Below are 12 crystals that contain lanthanum with their volume per atom, longitudinal speed of sound, Poisson's ratio and Young's modulus, calculated with SevenNet-l3i5 using SevenNet.

```
crystal,volume per atom (Å³),longitudinal speed of sound (km/s),Poisson's ratio,Young's modulus (GPa)
LaAlAu (P6_3/mmc),24.814,3.28,0.36,52.84
La2SeSO (Pmn2_1),24.403,4.02,0.34,57.79
LaSeO (Cmce),21.066,4.35,0.31,83.97
LaYAl6 (P-6m2),21.046,4.87,0.38,47.60
LaNiPt4 (Cmmm),18.188,3.98,0.35,148.68
LaRu3SiGe (P6_3/mmc),17.465,5.44,0.37,145.67
La4B2N3O2 (Cm),14.773,5.49,0.34,131.22
LaTa2CuO7 (I-4m2),13.640,4.99,0.29,140.17
KLaNb2O6 (P4/mmm),13.632,6.75,0.32,175.83
LaAl2Cu3O6 (C2/m),12.374,6.23,0.32,143.93
LaTaSi2O8 (I-4m2),12.035,6.61,0.34,164.56
LaB6 (Pm-3m),10.251,7.84,0.29,218.99
```

As a rule, a higher longitudinal speed of sound comes with a smaller volume per atom here, with some exceptions. LaSeO and LaNiPt4 run the other way. The longitudinal speed of sound of LaSeO, at 4.35 km/s, is higher than the 3.98 km/s of LaNiPt4, yet the volume per atom of LaSeO is larger, at 21.066 Å³ against 18.188 Å³.

Of all entries, LaB6 has the highest longitudinal speed of sound (7.84 km/s) and LaAlAu the lowest longitudinal speed of sound (3.28 km/s). Compare La2SeSO and LaNiPt4. Their longitudinal speed of sound is nearly equal, 4.02 km/s and 3.98 km/s, while their volume per atom clearly differs, 24.403 Å³ and 18.188 Å³.